**Crystals that contain antimony: shear modulus, volume per atom and formation energy**

The table below gives the shear modulus, volume per atom and formation energy of 10 crystals that contain antimony, calculated with PET-OMat-S in UPET 0.3.1.

| crystal | structure | shear modulus (GPa) | volume per atom (Å³) | formation energy (eV/atom) |
|---|---|---|---|---|
| B4SbAsP2 | R3m | 111.9 | 13.9 | −0.005 |
| Al2GaSbN2 | P2_1 | 59.9 | 15.3 | −0.484 |
| VRuSb | half-Heusler | 38.1 | 18.4 | −0.204 |
| Ga3InSbP3 | Pmm2 | 34.2 | 24.1 | −0.258 |
| Ga3InSbAs3 | Amm2 | 28.2 | 26.9 | −0.203 |
| Al2InSb2As | Imm2 | 26.9 | 29.8 | −0.207 |
| In6SbAs4P | Cm | 24.9 | 30.2 | −0.201 |
| In4SbAs3 | Pc | 23.1 | 31.3 | −0.194 |
| AlGaIn4Sb6 | P3m1 | 18.5 | 34.4 | −0.107 |
| BaHfSb2 | I4/mmm | 18.2 | 32.3 | −0.602 |

At 111.9 GPa, the shear modulus of B4SbAsP2 exceeds that of every other entry, and at 18.2 GPa, the shear modulus of BaHfSb2 is below all the rest. As a rule, though not without exceptions, the crystals with a higher shear modulus are those with a smaller volume per atom. One departure from the trend involves AlGaIn4Sb6 and BaHfSb2. The shear modulus is 18.5 GPa for AlGaIn4Sb6 and 18.2 GPa for BaHfSb2, whereas the volume per atom is 34.4 Å³ and 32.3 Å³ respectively, so the volume per atom of AlGaIn4Sb6 is larger despite its higher shear modulus. Splitting the table, the 6 entries that contain indium average 26.0 GPa in shear modulus, compared with 57.0 GPa for the others.